Point defects in crystals that contain scandium: maximum shift of a host atom, defect formation energy and outward shift of the neighbours

For 13 point defects in crystals that contain scandium, the maximum shift of a host atom, defect formation energy and outward shift of the neighbours below were calculated with PET-MAD-S 1.6+D3(BJ) using UPET.

| crystal | crystal structure | defect | max. shift of a host atom (Å) | defect formation energy (eV) | mean outward shift of neighbours (Å) |
|---|---|---|---|---|---|
| Y2ScInN4 | R3m | Sc-on-In antisite, cell of 32 atoms | 0.044 | -4.267 | 0.0 |
| ScAlInN3 | P3m1 | Sc-on-Al antisite, −1.5% biaxial strain in the (0001) plane, cell of 24 atoms | 0.087 | -1.326 | 0.1 |
| YSc2GaN4 | R3m | Sc-on-Y antisite, cell of 32 atoms | 0.094 | -0.723 | -0.1 |
| Y9Sc2InN12 | C2/m | Sc-on-Y antisite (site 3 of 4), cell of 24 atoms | 0.069 | -0.095 | -0.1 |
| LuY2ScO6 | R3 | Sc-on-Y antisite (site 1 of 2), cell of 30 atoms | 0.152 | 0.175 | -0.1 |
| NaScZn4As4 | P2/m | Zn vacancy (7-fold site), cell of 29 atoms | 0.196 | 1.793 | -0.1 |
| ScGa3C3 | P6_3/mmc | Ga vacancy (4-fold site), cell of 55 atoms | 0.366 | 3.672 | 0.1 |
| ScCu3Se3 | R-3 | Sc vacancy, cell of 27 atoms | 0.122 | 4.444 | 0.0 |
| YSc4N5 | Immm | N vacancy (site 2 of 3), cell of 29 atoms | 0.134 | 4.497 | 0.1 |
| Sc3Al4GaN8 | R-3m | N vacancy (next to 3 Al and 3 Sc), cell of 31 atoms | 0.021 | 4.775 | 0.0 |
| MgSc2S4 | spinel | Mg vacancy, cell of 27 atoms | 0.074 | 5.806 | 0.0 |
| ScZrAgSe4 | Imma | Sc vacancy, cell of 27 atoms | 0.124 | 7.298 | 0.0 |
| Sc3AlGa2N6 | C2/m | Sc vacancy (site 2 of 2), cell of 35 atoms | 0.114 | 9.403 | 0.1 |

The largest maximum shift of a host atom belongs to the Ga vacancy in ScGa3C3 (0.366 Å), the smallest maximum shift of a host atom to the N vacancy in Sc3Al4GaN8 (0.021 Å). In this table, the defect formation energy does not follow the maximum shift of a host atom in any clear way. The maximum shift of a host atom averages 0.080 Å among the 7 crystals that contain nitrogen and 0.172 Å among the others. The defects are neutral, and their energies refer to atoms exchanged with the pure elements.